On the formation energy, mean nearest-neighbour distance, longitudinal speed of sound and Poisson's ratio of crystals of space group Cm that contain germanium

Set out below are the formation energy, mean nearest-neighbour distance, longitudinal speed of sound and Poisson's ratio of 18 crystals of space group Cm that contain germanium. Every value was calculated with MACE, using MACE-MPA-0.

```
crystal,formation energy (eV/atom),mean nearest-neighbour distance (Å),longitudinal speed of sound (km/s),Poisson's ratio
Li4SiGeO6,-2.389,1.77,6.865,0.243
Na4SiGeO6,-2.206,1.90,5.886,0.277
GeSnO3,-1.522,1.91,3.841,0.239
Li4SiGeS6,-0.983,2.25,5.011,0.290
Ru8Si7Ge,-0.554,2.46,6.589,0.262
PtIr7SiGe7,-0.401,2.47,4.417,0.320
TaMo2Si5Ge,-0.400,2.61,7.407,0.220
Co7PtSiGe7,-0.296,2.34,5.298,0.302
TaW3Si4Ge4,-0.168,2.65,6.131,0.224
ZrW3Si4Ge,-0.119,2.60,5.444,0.298
Cu2GeTe3,-0.091,2.59,3.220,0.352
Ge7Sn,0.023,2.50,4.716,0.266
Si3Ge4Sn3,0.082,2.50,4.436,0.314
Si3Ge2SnC2,0.228,2.09,5.366,0.338
GeSnPb3,0.246,2.83,2.347,0.383
Si5GePb2,0.271,2.48,3.709,0.357
Ge7C,0.280,2.24,4.639,0.299
Si6Ge2SnC3,0.330,2.05,6.462,0.335
```

The Poisson's ratio is highest for GeSnPb3, with 0.383, and lowest for TaMo2Si5Ge, with 0.220. On the whole, crystals with a higher Poisson's ratio also have a higher formation energy, though the tendency is not without exceptions.

Compare PtIr7SiGe7 with Ge7Sn: the Poisson's ratio is higher for PtIr7SiGe7 (0.320, against 0.266), whereas the formation energy is lower (-0.401 eV/atom, against 0.023 eV/atom). Another case of this kind concerns Cu2GeTe3 and Ge7C. Although the Poisson's ratio of Cu2GeTe3 is higher (0.352, as opposed to 0.299 for Ge7C), its formation energy is lower, namely -0.091 eV/atom against 0.280 eV/atom. For the other crystals the mean Poisson's ratio is 0.304, while for the 3 that contain oxygen it is 0.253.